Calculated shear modulus, mean nearest-neighbour distance and Poisson's ratio of crystals that contain boron

I calculated the shear modulus, mean nearest-neighbour distance and Poisson's ratio of 11 crystals that contain boron with MACE-MPA-0, using MACE, and put the results in the table below.

| crystal | structure | shear modulus (GPa) | mean nearest-neighbour distance (Å) | Poisson's ratio |
|---|---|---|---|---|
| VMnB2 | Amm2 | 173 | 1.98 | 0.2011 |
| Ta2WB6 | R-3m | 186 | 1.96 | 0.2057 |
| CsMn2B2 | I4/mmm | 26 | 2.34 | 0.2297 |
| Ta6WB7 | C2/m | 210 | 2.28 | 0.2408 |
| AlGa2BP3N | Pm | 39 | 1.99 | 0.2767 |
| FeCoW4B4 | C2/m | 204 | 2.10 | 0.2775 |
| GaBP2 | P-4m2 | 50 | 2.11 | 0.2777 |
| MgGe2B2 | Pnnm | 41 | 2.16 | 0.2982 |
| B4PN3 | P-43m | 103 | 1.69 | 0.2995 |
| Sc2B2S5O | C2 | 28 | 1.80 | 0.3216 |
| Ni6BAs2 | P-62m | 55 | 2.23 | 0.3625 |

I get the largest mean nearest-neighbour distance for CsMn2B2, 2.34 Å, and the smallest mean nearest-neighbour distance for B4PN3, 1.69 Å. I can't see any clear relation between the Poisson's ratio and the mean nearest-neighbour distance in this table. The Poisson's ratio of MgGe2B2 (0.2982) is very close to that of B4PN3 (0.2995). Their mean nearest-neighbour distance is not: I get 2.16 Å and 1.69 Å.